For this exercise we take 6 point defects in crystals that contain tungsten and tabulate their defect formation energy and density of states near the Fermi level. Every value was calculated with PBE, using VASP 6.6.1.

| crystal | crystal structure | defect | defect formation energy (eV) | DOS within 0.4 eV of the Fermi level (states/eV per atom) |
|---|---|---|---|---|
| HfWO5 | Pm | O vacancy (site 3 of 5), cell of 27 atoms | 4.3 | 0.2 |
| WSiGe2O8 | Immm | O vacancy (next to 2 Ge and 1 W), cell of 23 atoms | 4.1 | 0.2 |
| W3Mo | Cmmm | Mo vacancy, cell of 35 atoms | 3.2 | 0.5 |
| HfTiW4 | F-43m | W-on-Hf antisite, cell of 24 atoms | 1.6 | 0.5 |
| PtW | P4/mmm | Pt vacancy, cell of 31 atoms | 2.4 | 0.7 |
| TiW | CsCl type | Ti vacancy, cell of 31 atoms | 2.1 | 1.1 |

The defect formation energy and the density of states near the Fermi level broadly move in opposite directions: the crystals with a higher defect formation energy are, for the most part, those with a lower density of states near the Fermi level. Compare the Pt vacancy in PtW with the W-on-Hf antisite in HfTiW4. The defect formation energy of the Pt vacancy in PtW is higher (2.4 eV against 1.6 eV), while its density of states near the Fermi level is higher (0.7 states/eV per atom against 0.5 states/eV per atom).